# Comparing layer spacing and density of states near the Fermi level in sheets that contain tellurium

What the table holds is the layer spacing and density of states near the Fermi level of 11 sheets that contain tellurium, and every value comes from a PBE+D3(BJ) calculation run in the unnamed code.

```
crystal                            form  layer spacing (Å)  DOS within 0.2 eV of the Fermi level (states/eV per atom)
TiTe2                          3 layers               6.44                                                       0.48
HfTeS                          5 layers               6.25                                                       0.22
In2Te3    parallel, Te over a deeper Te               9.40                                                       0.36
Cu2TeS                         4 layers               5.44                                                       0.62
Nb2TeS3                        2 layers               6.40                                                       0.76
Pt2TeSe3                       3 layers               9.77                                                       0.27
PtTeSe                         3 layers               4.97                                                       0.27
HfTe2                          5 layers               6.60                                                       0.29
SrHfTe6                        2 layers              12.64                                                       0.37
Ni2TeSe                        3 layers               5.50                                                       1.04
ZrTe2                          2 layers               6.60                                                       0.32
```

Sorting these crystals by density of states near the Fermi level tells us nothing clear about their layer spacing. Nothing in the table has a density of states near the Fermi level above that of Ni2TeSe, 1.04 states/eV per atom, or below that of HfTeS, 0.22 states/eV per atom.